Take 11 films with (100) faces. Their work function, mean nearest-neighbour distance and surface energy were worked out with PBE in GPAW, and that is what the table shows.

```
crystal         crystal structure    film  work function (eV)  mean nearest-neighbour distance (Å)  surface energy (J/m²)
RuSe2(100)                   Pnnm  12.3 Å                4.74                                2.424                    1.4
RuAs2(100)                   Pnnm  13.7 Å                4.79                                2.430                    2.0
Al4CuRh(100)                 I422  12.1 Å                4.23                                2.520                    1.5
Mn2FeGe(100)                 Ama2   6.2 Å                4.57                                2.496                    1.8
LaRhSi3(100)                 I4mm   6.4 Å                3.88                                2.545                    1.1
Y3Ag2(100)                 P4/mbm  12.5 Å                3.43                                2.994                    1.0
PdPtGe2(100)               Pmn2_1   5.5 Å                4.53                                2.489                    1.1
Sn(100)                  I4_1/amd   5.9 Å                3.91                                2.957                    0.3
YB4(100)                   P4/mbm   3.5 Å                3.52                                1.820                    2.0
SiSn(100)                   I-4m2   8.0 Å                4.25                                2.746                    0.6
SrCoAgAs2(100)             P4/nmm   6.5 Å                3.78                                2.583                    0.8
```

If you sort by mean nearest-neighbour distance, the surface energies tend to drop as you go, so a larger mean nearest-neighbour distance mostly goes with a lower surface energy. Compare Al4CuRh(100) with PdPtGe2(100). The mean nearest-neighbour distance is larger for Al4CuRh(100) (2.520 Å against 2.489 Å), but the surface energy of Al4CuRh(100) is higher (1.5 J/m² against 1.1 J/m²). Another exception shows up when you put Mn2FeGe(100) next to RuSe2(100). The mean nearest-neighbour distance of Mn2FeGe(100) is larger, 2.496 Å to 2.424 Å, while its surface energy is higher, 1.8 J/m² to 1.4 J/m². The mean nearest-neighbour distance of Mn2FeGe(100) is 2.496 Å and that of PdPtGe2(100) is 2.489 Å, about the same. Their surface energies, though, come out quite different: 1.8 J/m² and 1.1 J/m².